## Point defects in crystals that contain selenium: calculated distance to the site's neighbours and change in volume per atom

Using MACE with MACE-MPA-0, I obtained distance to the site's neighbours and change in volume per atom for 12 point defects in crystals that contain selenium. These are listed in the table.

```
crystal      crystal structure                      defect  mean distance to neighbours (Å)  change in volume (%)
MgSe               zinc blende   P-doped, cell of 32 atoms                           2.4557                 0.710
ZnHgTeSe                   R3m  In-doped, cell of 28 atoms                           2.8268                 2.393
ZnCd3Te3Se                 R3m  Sb-doped, cell of 32 atoms                           2.7081                 0.152
Y2MgSe4                 spinel                      25% Hf                           2.7251                -3.733
ZnCdTeSe                  Pmm2                      25% In                           2.7940                 0.744
SnPbSe2                   R-3m  Bi-doped, cell of 28 atoms                           3.0054                 0.217
Zn3TeSeS                  Imm2  Ga-doped, cell of 30 atoms                           2.4366                 0.385
Mg3SeS2                   P3m1  Bi-doped, cell of 24 atoms                           2.7538                 4.554
Zn6Te3SeS2                P3m1                    5.56% Ga                           2.7289                 1.290
Zn3Cd5Se4S4                 Cm                      10% Ga                           2.3972                -1.235
Zn8SeS7                     Pm                    12.5% Al                           2.3170                -0.393
Cd5Te3Se2                I-4m2                      20% Sb                           3.1086                 5.050
```

On the whole, a larger change in volume per atom goes with a larger distance to the site's neighbours in this table. An exception is Zn6Te3SeS2 with 5.56% Ga: its change in volume per atom (1.290 %) is larger than that of Bi-doped SnPbSe2 (0.217 %), yet its distance to the site's neighbours (2.7289 Å) is smaller than that of Bi-doped SnPbSe2 (3.0054 Å). I find the largest distance to the site's neighbours for Cd5Te3Se2 with 20% Sb (3.1086 Å) and the smallest for Zn8SeS7 with 12.5% Al (2.3170 Å). The 5 crystals that contain sulfur have a mean distance to the site's neighbours of 2.5267 Å. The others have a mean of 2.8034 Å.